Computed maximum atomic spin moment, density of states near the Fermi level and work function across films that contain chromium

The table lists the maximum atomic spin moment, density of states near the Fermi level and work function of 12 films that contain chromium. All values were calculated with PBE in SIESTA. The crystal structures were relaxed beforehand with PBEsol.

```
crystal          crystal structure                    film  max. spin moment of an atom (μB)  DOS within 0.2 eV of the Fermi level (states/eV per atom)  work function (eV)
Cr3Te2Se(11-20)              P-6m2                   7.6 Å                              4.24                                                        0.4                 4.2
MnCrTe2(10-10)               P-3m1                   7.1 Å                              4.03                                                        0.6                 4.4
CrSb2(001)                    Pnnm                   4.7 Å                              3.90                                                        0.5                 3.9
BaCr2As2(101)               I4/mmm                   3.8 Å                              3.81                                                        0.3                 3.6
MnCrNiPd(110)                    –  8 Å, Cr at the surface                              3.62                                                        1.1                 4.2
TaCrO4(010)                   Cmmm                   9.8 Å                              2.81                                                        0.2                 5.2
TiCrN2(110)                 P4/mmm                   8.3 Å                              2.62                                                        0.3                 3.1
Nb2CrCN2(001)                 Immm                  18.4 Å                              2.33                                                        0.5                 3.1
CrO2(100)                 P4_2/mnm                   8.8 Å                              2.20                                                        0.4                 5.9
CrFeSi2(001)                  P2_1                  13.5 Å                              1.89                                                        0.8                 4.4
Sr2CrO4(001)                I4/mmm                  18.8 Å                              1.73                                                        0.4                 2.2
CrW2MoN4(010)                   Cm                   4.2 Å                              1.10                                                        0.6                 4.0
```

In this set, the maximum atomic spin moment does not follow the work function.